Properties of crystals of space group I4/mmm: density and mean nearest-neighbour distance

Listed here are 14 crystals of space group I4/mmm together with their density and mean nearest-neighbour distance. All values were obtained from PET-MAD-S 1.6 calculations carried out in UPET.

```
crystal,density (g/cm³),mean nearest-neighbour distance (Å)
Zr2Ti3N5,6.13,2.144
Zr2HfC3,8.49,2.334
ZnAg3Pt4,15.44,2.788
Ti2VCN2,5.49,2.073
Bi2Cl5F,3.53,2.540
YOs2Si2,10.48,2.538
Na2Ga3,3.68,2.735
PdPt2,18.03,2.780
LiAu3,14.95,2.818
Cu3Si,7.82,2.538
NbPd3,11.19,2.753
AuPt3,20.53,2.815
W2Mo,16.16,2.738
Ta2Se5,4.60,2.443
```

Of the crystals listed, LiAu3 has the largest mean nearest-neighbour distance, at 2.818 Å, and Ti2VCN2 has the smallest, at 2.073 Å. As a rule, though with some exceptions, the density is higher for crystals whose mean nearest-neighbour distance is larger. Compared with Zr2HfC3, Na2Ga3 has a larger mean nearest-neighbour distance (2.735 Å versus 2.334 Å) but a lower density (3.68 g/cm³ versus 8.49 g/cm³), contrary to the general pattern. With almost equal mean nearest-neighbour distance values of 2.735 Å and 2.738 Å, Na2Ga3 and W2Mo nevertheless show distinctly different density values, 3.68 g/cm³ and 16.16 g/cm³.